All of the numbers in the following table come from calculations with PBEsol, run in the unnamed plane-wave code. They give the effective hole mass and longitudinal speed of sound of 10 crystals that contain zinc.

| crystal | structure | hole mass (mₑ) | longitudinal speed of sound (km/s) |
|---|---|---|---|
| ZnCd2Hg2S5 | Cm | 0.17 | 3.9 |
| Zn6Te2Se3S | P1 | 0.41 | 4.3 |
| Mg2ZnHgS4 | I-42m | 0.44 | 4.7 |
| Mg2ZnCdO4 | P3m1 | 1.06 | 5.9 |
| MgZn2Cd3Te6 | P31m | 0.23 | 3.4 |
| Zn3CdSeS3 | P3m1 | 0.33 | 4.7 |
| MgZn2C3N6 | C2/m | 0.84 | 6.6 |
| MgZnGaAgS4 | I-4 | 0.55 | 5.1 |
| Zn2AlAgSO3 | Cm | 2.43 | 5.3 |
| Mg2Zn2SeS3 | P3m1 | 0.41 | 5.3 |

If we sort the table by longitudinal speed of sound, MgZn2C3N6 comes out on top with 6.6 km/s, and MgZn2Cd3Te6 sits at the bottom with 3.4 km/s. The longitudinal speed of sound and the effective hole mass generally go up together here: where the longitudinal speed of sound is higher, the effective hole mass is usually larger too. We should not expect the rule to hold for every pair. For MgZn2C3N6 and Zn2AlAgSO3, the longitudinal speed of sound values are 6.6 km/s and 5.3 km/s, so MgZn2C3N6 has the higher one, but the effective hole mass values are 0.84 mₑ and 2.43 mₑ, and the effective hole mass of MgZn2C3N6 is smaller.

Keep in mind that this kind of calculation does not show whether all of these crystals can be made. Some of them are known only from theory.